## Calculated defect formation energy and maximum gap near the Fermi level of point defects in crystals that contain niobium

The table lists the defect formation energy and maximum gap near the Fermi level of 11 point defects in crystals that contain niobium, as calculated with PBE in SIESTA 5.4.2.

```
crystal     crystal structure                                                                    defect  defect formation energy (eV)  max. gap near the Fermi level (eV)
NbN                    I4_1md                                          H interstitial, cell of 37 atoms                           1.2                                 0.3
LiNbO2               P6_3/mmc  H interstitial, +1% biaxial strain in the (0001) plane, cell of 33 atoms                           2.3                                 0.8
Ba2YNbO6                Fm-3m                                        Y-on-Ba antisite, cell of 30 atoms                           2.4                                 2.9
Li2TaNbO6                  R3                         Nb-on-Li antisite (site 1 of 2), cell of 40 atoms                           2.5                                 2.5
Li16Nb2N8O                R-3                  Li vacancy (next to 6 Li, 3 N and 1 O), cell of 26 atoms                           2.6                                 3.5
Nb2O5                    C2/c                                O vacancy (next to 3 Nb), cell of 27 atoms                           5.7                                 2.1
K3Nb3B2O12              P-62m                                        Nb-on-K antisite, cell of 40 atoms                           5.8                                 2.4
Y2TaNbO8                   C2                                 O vacancy (site 4 of 4), cell of 23 atoms                           6.1                                 2.7
NaLiNb2O6                  R3                         Li-on-Nb antisite (site 2 of 2), cell of 40 atoms                          11.4                                 2.1
LiNbO3                    R-3                                              Nb vacancy, cell of 39 atoms                          15.7                                 2.5
Li2NbSbO6                  R3                                              Nb vacancy, cell of 39 atoms                          16.7                                 1.7
```

The defect formation energy ranges from 1.2 eV for the H interstitial in NbN to 16.7 eV for the Nb vacancy in Li2NbSbO6. Within this set, the defect formation energy gives no clear indication of the maximum gap near the Fermi level.

The defects are neutral, and their energies refer to atoms exchanged with the pure elements.